Below you'll find 10 crystals that contain iridium with their maximum zone-centre phonon frequency without LO shift, mean nearest-neighbour distance and minimum optical phonon frequency. These are calculated values. The method was PBEsol, run in VASP 6.6.1.

| crystal | structure | max. phonon at Γ, no LO shift (cm⁻¹) | mean nearest-neighbour distance (Å) | min. optical phonon at Γ (cm⁻¹) |
|---|---|---|---|---|
| Ti2IrSi2 | P4/mbm | 485.91 | 2.4520 | 82.07 |
| PdIrSi2 | Pmc2_1 | 428.13 | 2.4119 | 94.60 |
| PdPt2IrSi4 | Pm | 423.40 | 2.4078 | 60.06 |
| IrSi | P2_13 | 356.46 | 2.4682 | 117.41 |
| V3Ir | Pm-3n | 338.78 | 2.4349 | 136.27 |
| NiIrGe | P4/nmm | 292.48 | 2.3907 | 67.27 |
| PdIrGe2 | Pmc2_1 | 267.08 | 2.4670 | 79.07 |
| IrW7 | Pm-3 | 257.26 | 2.5746 | 99.59 |
| Co2AgIr | P4/mmm | 243.00 | 2.6108 | 105.75 |
| TaIr2W | P4/mmm | 190.37 | 2.7508 | 101.10 |

Mean nearest-neighbour distance and maximum zone-centre phonon frequency without LO shift mostly move in opposite directions. Where the mean nearest-neighbour distance is larger, the maximum zone-centre phonon frequency without LO shift is usually lower. Ti2IrSi2 and NiIrGe go against this. Ti2IrSi2 has the larger mean nearest-neighbour distance, 2.4520 Å against 2.3907 Å. Yet its maximum zone-centre phonon frequency without LO shift is higher, 485.91 cm⁻¹ against 292.48 cm⁻¹. TaIr2W comes out with the largest mean nearest-neighbour distance, 2.7508 Å. At the other end is NiIrGe, with 2.3907 Å.